Computed band gap and mean nearest-neighbour distance for films with (100) faces that contain oxygen

We worked through 8 films with (100) faces that contain oxygen in SIESTA, computing the band gap and mean nearest-neighbour distance of each with PBE+D3, and the results went into the table below.

```
crystal       crystal structure                     film  band gap (eV)  mean nearest-neighbour distance (Å)
CdSO4(100)               Pmn2_1                    6.6 Å           2.64                                 1.63
SiGeO4(100)                Cmmm                    6.1 Å           2.74                                 1.77
ZnSnO3(100)                C2/m                    6.3 Å           0.50                                 1.98
LaSbO4(100)                Pbcn                    8.1 Å           2.13                                 2.07
MgPbO2(100)              P4/nmm                    4.8 Å           0.00                                 2.07
SnO2(100)                     –   11 Å, O at the surface           0.82                                 2.08
Sn4SO7(100)                   –   11 Å, S at the surface           0.00                                 2.14
Sn4SeO7(100)                  –  11 Å, Se at the surface           0.00                                 2.15
```

As a tendency rather than a strict rule, the crystals with the larger band gaps had the smaller mean nearest-neighbour distances. One exception was LaSbO4(100) against ZnSnO3(100). LaSbO4(100) had the larger band gap (2.13 eV against 0.50 eV), yet its mean nearest-neighbour distance was larger, 2.07 Å against 1.98 Å. When we split the table, the 4 crystals that contain tin averaged a band gap of 0.33 eV and the rest one of 1.88 eV.